### A comparison of density and volume per atom in crystals of space group Fm-3m

The 10 crystals of space group Fm-3m considered here were each calculated with PBE, using VASP, and their density and volume per atom are collected in the table. The volumes obtained with PBE are as a rule slightly larger than measured ones. The densities are correspondingly slightly too low.

| crystal | density (g/cm³) | volume per atom (Å³) |
|---|---|---|
| Ni3Sn | 9.36 | 13.08 |
| Ga7As | 6.09 | 19.17 |
| BeAg2F6 | 5.73 | 10.91 |
| Cs2LiMoF6 | 4.73 | 16.94 |
| MoH6 | 4.64 | 5.21 |
| NaTi2B6 | 3.50 | 9.68 |
| Si6B | 3.08 | 13.83 |
| Cs3Pr | 2.90 | 77.19 |
| TaSi7 | 2.87 | 27.28 |
| SiH8N2F6 | 2.05 | 8.50 |

The largest volume per atom in the table belongs to Cs3Pr, with 77.19 Å³. At the other end of the range lies MoH6, with 5.21 Å³. No consistent tendency in the volume per atom can be read from the density for this set of crystals. For a crystal, the density follows from the mean atomic mass and the volume per atom: it is their ratio, multiplied by 1.6605 to convert from u per Å³ to g/cm³. Cs3Pr and TaSi7 have nearly the same density (2.90 g/cm³ and 2.87 g/cm³), yet their volume per atom values differ clearly, at 77.19 Å³ against 27.28 Å³.